Crystals of space group R3m: mean nearest-neighbour distance, formation energy and density

I ran PET-OMat-S calculations in UPET 0.3.1 for 10 crystals of space group R3m, and the table collects the resulting mean nearest-neighbour distance, formation energy and density. The mean atomic mass in the table follows from the formula alone, not from any calculation.

```
crystal      mean nearest-neighbour distance (Å)  mean atomic mass (u)  formation energy (eV/atom)  density (g/cm³)
CdPbTe2                                     2.95                143.70                     -0.3324            5.664
AlGa3Sb4                                    2.69                 90.40                     -0.1421            4.992
NiCu2Ag3Sn2                                 2.68                 93.35                      0.0436            9.259
GaCu3Ag3Sb                                  2.64                 88.22                      0.1201            8.761
In4CdAs4S                                   2.63                 90.34                     -0.3051            5.161
Zr4SeS7                                     2.58                 55.69                     -1.5278            3.808
CaAl4As4Se                                  2.51                 52.67                     -0.6622            3.436
Nb2Co9W                                     2.49                 75.00                     -0.1433           10.476
Al4As3P                                     2.44                 45.46                     -0.5117            3.304
Al3Ga2N5                                    1.91                 29.04                     -1.0692            4.350
```

The largest mean nearest-neighbour distance in the table belongs to CdPbTe2, at 2.95 Å, and the smallest to Al3Ga2N5, at 1.91 Å. Crystals with a larger mean nearest-neighbour distance mostly turn out to have a higher mean atomic mass as well. The rule does not hold for AlGa3Sb4 compared with NiCu2Ag3Sn2. Its mean nearest-neighbour distance is larger (2.69 Å versus 2.68 Å), but its mean atomic mass is lower (90.40 u versus 93.35 u).